MACE calculations with MACE-MPA-0+D3(BJ) give the defect formation energy, maximum shift of a host atom and outward shift of the neighbours of the 9 point defects in crystals that contain indium listed here.

| crystal | crystal structure | defect | defect formation energy (eV) | max. shift of a host atom (Å) | mean outward shift of neighbours (Å) |
|---|---|---|---|---|---|
| TaInO4 | P2/c | Ta-on-In antisite, cell of 24 atoms | −1.6 | 0.165 | −0.141 |
| In4Se3S | P3m1 | Se-on-S antisite, cell of 32 atoms | 0.1 | 0.048 | 0.048 |
| InAs | zinc blende | As-on-In antisite, cell of 32 atoms | 1.1 | 0.045 | −0.045 |
| Ga4In3As7 | R3m | As vacancy (site 1 of 7), cell of 41 atoms | 1.5 | 0.574 | −0.530 |
| Al5InSb6 | C222 | Al vacancy (site 2 of 3), cell of 23 atoms | 1.5 | 0.332 | −0.287 |
| In5Sb2As3 | R3m | In vacancy (site 1 of 5), cell of 29 atoms | 1.7 | 2.188 | −0.636 |
| GaInS2 | R3m | S vacancy (next to 3 Ga), cell of 27 atoms | 3.2 | 0.056 | 0.045 |
| InS | P-6m2 | S-on-In antisite (site 1 of 2), cell of 32 atoms | 3.7 | 0.692 | 0.021 |
| In2Ge2O7 | Fd-3m | O vacancy (4-fold site), cell of 43 atoms | 4.8 | 0.097 | −0.094 |

Maximum shift of a host atom and outward shift of the neighbours tend to move in opposite directions across the table. One departure: the S-on-In antisite in InS exceeds the Ta-on-In antisite in TaInO4 in maximum shift of a host atom (0.692 Å against 0.165 Å), while its outward shift of the neighbours of 0.021 Å is larger than the −0.141 Å of the Ta-on-In antisite in TaInO4. The mean outward shift of the neighbours is −0.404 Å for the 3 crystals that contain arsenic and −0.068 Å for all others. Only neutral defects are considered, with atoms exchanged with the pure elements.